We calculated the band gaps of 16 crystals of space group R-3 that contain oxygen with TPSS, using VASP 6.6.1. The table collects the results. Before these calculations, the structures had been relaxed with PBE. The mean atomic mass is read off the formula. It is not an output of the calculations.

| crystal | mean atomic mass (u) | band gap (eV) |
|---|---|---|
| TaNbAg2O6 | 58.56 | 1.5 |
| CdSnO3 | 55.82 | 1.1 |
| La4Zr3O12 | 53.75 | 4.1 |
| La4Ti3O12 | 46.91 | 3.1 |
| GaInO3 | 46.51 | 1.6 |
| CuSnO3 | 46.05 | 0.0 |
| La4Si3O12 | 43.78 | 4.2 |
| SiSn3O8 | 42.68 | 1.1 |
| Na2TaNbO6 | 41.58 | 2.3 |
| CaSnO3 | 41.36 | 3.1 |
| Li2TaNbO6 | 38.37 | 2.8 |
| MgSnO3 | 38.20 | 2.7 |
| Mn3SeO6 | 33.98 | 0.0 |
| MgSiO3 | 20.08 | 6.0 |
| Li16Sb2N8O | 17.87 | 2.4 |
| Li16Nb2N8O | 15.74 | 3.4 |

Between the mean atomic mass and the band gap there is no clear pattern here. La4Ti3O12 (mean atomic mass 46.91 u) and CuSnO3 (mean atomic mass 46.05 u) are nearly level in mean atomic mass. In band gap they differ clearly, 3.1 eV against 0.0 eV.